# Mean nearest-neighbour distance and surface energy of films with (100) faces from calculation

In what follows, 20 films with (100) faces are compared by their mean nearest-neighbour distance and surface energy, all calculated with PET-OMAD-S in UPET 0.3.1.

| crystal | crystal structure | film | mean nearest-neighbour distance (Å) | surface energy (J/m²) |
|---|---|---|---|---|
| WO2(100) | rutile | 5.0 Å | 1.95 | 1.80 |
| Cu2IN(100) | I-4m2 | 7.1 Å | 1.99 | 0.32 |
| Si5Ge2C3(100) | C2 | 11.4 Å | 2.00 | 1.84 |
| AlBP2(100) | C2/m | 11.8 Å | 2.00 | 0.76 |
| SnO2(100) | P4_2/mnm | 9.5 Å | 2.04 | 1.29 |
| Ti2N(100) | rutile | 9.8 Å | 2.04 | 2.51 |
| YSc5N6(100) | C2/m | 14.6 Å | 2.15 | 2.90 |
| HfNb2C3(100) | C2/m | 4.8 Å | 2.17 | 3.50 |
| Y2O3(100) | C2/m | 11.3 Å | 2.21 | 1.22 |
| Ti2SiC(100) | P2_1/m | 4.7 Å | 2.22 | 1.59 |
| CuBiTeO(100) | P4/nmm | 8.0 Å | 2.33 | 0.40 |
| AlGa4As5(100) | Imm2 | 8.1 Å | 2.44 | 0.66 |
| Pt2SiGe(100) | Pmma | 7.5 Å | 2.46 | 0.72 |
| CaPd2Si2(100) | I4/mmm | 4.2 Å | 2.46 | 1.20 |
| In3SbAsP(100) | Imm2 | 4.3 Å | 2.58 | 0.45 |
| AlMo(100) | Cmmm | 9.9 Å | 2.63 | 2.39 |
| PdPt(100) | P4/nmm | 4.1 Å | 2.64 | 2.07 |
| Hf4ZnSi(100) | I422 | 6.6 Å | 2.66 | 2.28 |
| SbSe3(100) | P4/mmm | 8.7 Å | 2.66 | 0.08 |
| TiAg(100) | P4/nmm | 8.6 Å | 2.73 | 1.82 |

In this table the surface energy and the mean nearest-neighbour distance show no clear relation.